The table lists the volume per atom, density and formation energy of 7 crystals that contain sulfur, calculated with PBE in CP2K.

| crystal | volume per atom (Å³) | density (g/cm³) | formation energy (eV/atom) |
|---|---|---|---|
| TiPbSO2 (Amm2) | 16.556 | 6.40 | −1.770 |
| Sc2ZrAs2S2 (Pmmm) | 21.456 | 4.37 | −1.357 |
| Ge6Se5S (P2/m) | 22.493 | 5.31 | −0.237 |
| SiGe2PbS5 (Cm) | 23.231 | 4.30 | −0.289 |
| Zn4TeSeS2 (Pm) | 23.370 | 4.73 | −0.702 |
| GeSn4Te2S3 (R3m) | 27.716 | 5.39 | −0.301 |
| AuSbS2 (C2/c) | 29.876 | 5.32 | −0.134 |

The highest formation energy belongs to AuSbS2, at −0.134 eV/atom. The lowest belongs to TiPbSO2, at −1.770 eV/atom. The formation energy tends to be higher where the volume per atom is larger. An exception: the volume per atom of Zn4TeSeS2 is larger than that of Ge6Se5S (23.370 Å³ against 22.493 Å³), but its formation energy is lower (−0.702 eV/atom against −0.237 eV/atom). Average formation energy of the 3 crystals that contain germanium: −0.276 eV/atom. Of the others: −0.991 eV/atom.

PBE usually gives volumes slightly larger than measured, and so densities slightly too low.